**Calculated band gaps for crystals that contain caesium**

Here are 8 crystals that contain caesium with their band gaps, calculated with LDA using SIESTA. Relaxation of the structures was done earlier, with PBE. The mean atomic mass in the table is not a calculated result. It follows directly from the formula.

```
crystal    structure  mean atomic mass (u)  band gap (eV)
CsAlSiO4        P6_3                 36.00          4.480
CsCr2O6        Fd-3m                 36.99          0.000
Cs2Al2SO3       R-3m                 49.98          3.218
CsW3O9        P6/mmm                 63.72          0.000
Cs2TaVS6       Fm-3m                 69.01          0.000
Cs3RbF4         Cmmm                 70.02          4.858
CsYAg8          C2/m                108.48          0.000
Cs2ScInI6      Fm-3m                118.70          1.955
```

As far as this table goes, knowing the band gap tells you little about the mean atomic mass.